# Calculated band gap and density for crystals of space group P1

The following data cover 11 crystals of space group P1. For each, the table gives the band gap and density, calculated with PBE in VASP 6.6.1.

```
crystal        band gap (eV)  density (g/cm³)
ZrHfNbNiSi4            0.000            7.021
Pd4BiAs2PBr4           0.000            6.526
Ga2In2Sb2AsP           0.000            5.189
In5AsP3N               0.000            5.106
AlGa2InSb4             0.000            5.038
Al4Ga3InN8             2.240            4.836
AlGa3In2As3P3          0.715            4.523
Al2CuAgSe2S2           1.209            4.252
Al5Sb3AsP              1.230            3.773
SiGe3C2S2O2            1.840            3.458
Ca4Zr4S11O             1.356            3.399
```

The highest density in the table belongs to ZrHfNbNiSi4 (7.021 g/cm³). The lowest density belongs to Ca4Zr4S11O (3.399 g/cm³). The band gap and the density tend to run in opposite directions here. Where the band gap is larger, the density is mostly lower. One exception is Al4Ga3InN8. Its band gap is larger than that of Al5Sb3AsP (2.240 eV against 1.230 eV), yet its density is higher (4.836 g/cm³ against 3.773 g/cm³). Of the crystals listed, 3 contain sulfur. Their mean density is 3.703 g/cm³, while that of the others is 5.252 g/cm³.

As a rule, PBE gives band gaps that are smaller than the measured values. PBE usually gives volumes slightly larger than measured, and so densities slightly too low.